### Calculated formation energy and bulk modulus of crystals that contain aluminium

We ran r2SCAN calculations in the unnamed code on 12 crystals that contain aluminium and collected their formation energy and bulk modulus in the table below.

<table>
<tr><th>crystal</th><th>structure</th><th>formation energy (eV/atom)</th><th>bulk modulus (GPa)</th></tr>
<tr><td>Sc3AlN4</td><td>R-3m</td><td>-1.9478</td><td>224.01</td></tr>
<tr><td>Al4Rh3Ru</td><td>Im-3m</td><td>-1.1111</td><td>218.15</td></tr>
<tr><td>Al6Co2RhRu3</td><td>Cmmm</td><td>-0.7352</td><td>208.68</td></tr>
<tr><td>Ca2AlRuO6</td><td>Fm-3m</td><td>-2.5595</td><td>192.94</td></tr>
<tr><td>TaAlPb2O6</td><td>Fm-3m</td><td>-2.4306</td><td>191.76</td></tr>
<tr><td>Al2InN3</td><td>Cmc2_1</td><td>-1.0635</td><td>186.09</td></tr>
<tr><td>Hf3Al2WC2</td><td>P3m1</td><td>-0.6117</td><td>162.35</td></tr>
<tr><td>Al3Cu</td><td>P4/mmm</td><td>-0.1014</td><td>105.88</td></tr>
<tr><td>TiAl5</td><td>P-3m1</td><td>-0.0828</td><td>96.74</td></tr>
<tr><td>Y2Al5In</td><td>I4/mmm</td><td>-0.4339</td><td>77.45</td></tr>
<tr><td>GaAlSb2</td><td>P4/mmm</td><td>0.0511</td><td>65.41</td></tr>
<tr><td>SrAl2Ga2</td><td>P-3m1</td><td>-0.2434</td><td>48.14</td></tr>
</table>

No crystal in the table has a bulk modulus above that of Sc3AlN4 (224.01 GPa) or below that of SrAl2Ga2 (48.14 GPa). The bulk modulus and the formation energy mostly move in opposite directions here, with a few crystals out of step.

An exception to watch for is Sc3AlN4. Its bulk modulus of 224.01 GPa is above the 192.94 GPa of Ca2AlRuO6, and still its formation energy (-1.9478 eV/atom) is higher than that of Ca2AlRuO6 (-2.5595 eV/atom). Averaged over the 3 crystals that contain ruthenium, the bulk modulus is 206.59 GPa, compared with 128.65 GPa for the remaining ones.